The table below lists the elastic constant C12 and lattice parameter a of 17 crystals of space group Fm-3m that contain oxygen. I calculate all values with MACE-MPA-0 in MACE.

```
crystal    C12 (GPa)  a (Å)
K2TaNbO6       71.83   8.09
Ba2RuBiO6      74.88   8.59
SrCaSn2O6      77.24   8.18
Sr2ZrPbO6      78.17   8.47
Ba2FeBiO6      80.08   8.40
Ba2InOsO6      88.21   8.35
BaSrNb2O6      89.49   8.23
Ba2ZrTiO6      97.06   8.28
KSn2BiO6       98.51   8.14
Sr2SbPO6       98.85   8.02
Ca2TiTaO6      99.25   7.92
Ca2HfGeO6      99.34   7.86
HfNbPb2O6     101.40   8.27
La2ScAlO6     104.34   7.86
Ba2GaOsO6     104.81   8.12
Ba2AlOsO6     122.35   8.00
CaLaTi2O6     124.40   7.85
```

The elastic constant C12 ranges from 71.83 GPa for K2TaNbO6 up to 124.40 GPa for CaLaTi2O6. On the whole, the lattice parameter a falls as the elastic constant C12 rises: where the elastic constant C12 is higher, the lattice parameter a tends to be smaller. Ba2ZrTiO6 and K2TaNbO6 go against this: Ba2ZrTiO6 has the higher elastic constant C12 (97.06 GPa against 71.83 GPa), yet its lattice parameter a is larger, 8.28 Å against 8.09 Å. With one element going down a group (Ba2AlOsO6 122.35 GPa, Ba2GaOsO6 104.81 GPa, Ba2InOsO6 88.21 GPa), the elastic constant C12 falls step by step.